Maximum shift of a host atom, outward shift of the neighbours and maximum gap near the Fermi level of point defects in crystals that contain molybdenum

Calculations with rev-vdW-DF2, run in VASP 6.6.1, supply the maximum shift of a host atom, outward shift of the neighbours and maximum gap near the Fermi level of the 12 point defects in crystals that contain molybdenum in the table.

```
crystal	crystal structure	defect	max. shift of a host atom (Å)	mean outward shift of neighbours (Å)	max. gap near the Fermi level (eV)
WMoO6	Amm2	W-on-Mo antisite, cell of 32 atoms	0.035	0.019	0.321
WMoTe2SeS	Cm	Mo-on-W antisite (site 2 of 2), cell of 24 atoms	0.009	-0.001	0.666
W3MoSe8	P-6m2	Se vacancy (site 3 of 4), cell of 35 atoms	0.093	-0.085	0.687
WMoTe4	P-3m1	W-on-Te antisite (site 2 of 4), cell of 36 atoms	0.259	-0.258	0.224
WMo3Se8	Pmm2	Se vacancy (site 2 of 4), cell of 23 atoms	0.054	-0.046	0.270
Mo4Se7S	P3m1	Se vacancy (site 1 of 7), cell of 35 atoms	0.049	-0.024	0.326
WMoTe2Se2	P3m1	W-on-Se antisite (next to 3 Mo), cell of 24 atoms	0.164	-0.161	0.307
WMo3S8	Pmm2	S vacancy (site 3 of 4), cell of 23 atoms	0.047	-0.038	0.412
W2Mo2Te5Se3	P3m1	Se vacancy (site 2 of 3), cell of 35 atoms	0.039	-0.029	0.207
MoSeS	P-6m2	Se vacancy, cell of 23 atoms	0.064	-0.051	0.349
WMoTeSe3	P3m1	Se vacancy (site 6 of 6), cell of 35 atoms	0.086	-0.081	0.461
MoTe2	P6_3/mmc	Mo-on-Te antisite, +1% biaxial strain in the (0001) plane, cell of 24 atoms	0.141	-0.138	0.248
```

On the whole, the maximum shift of a host atom falls as the outward shift of the neighbours rises: where the outward shift of the neighbours is larger, the maximum shift of a host atom is mostly smaller. One exception involves the W-on-Mo antisite in WMoO6 and the Mo-on-W antisite in WMoTe2SeS. Although the W-on-Mo antisite in WMoO6 has the larger outward shift of the neighbours, with 0.019 Å against -0.001 Å, its maximum shift of a host atom of 0.035 Å is larger than that of the Mo-on-W antisite in WMoTe2SeS, 0.009 Å.

Of the crystals in the table, 4 contain sulfur. Their mean maximum shift of a host atom is 0.042 Å, against 0.109 Å for the remainder. At the top of the range in maximum shift of a host atom stands the W-on-Te antisite in WMoTe4 with 0.259 Å. At the bottom stands the Mo-on-W antisite in WMoTe2SeS with 0.009 Å.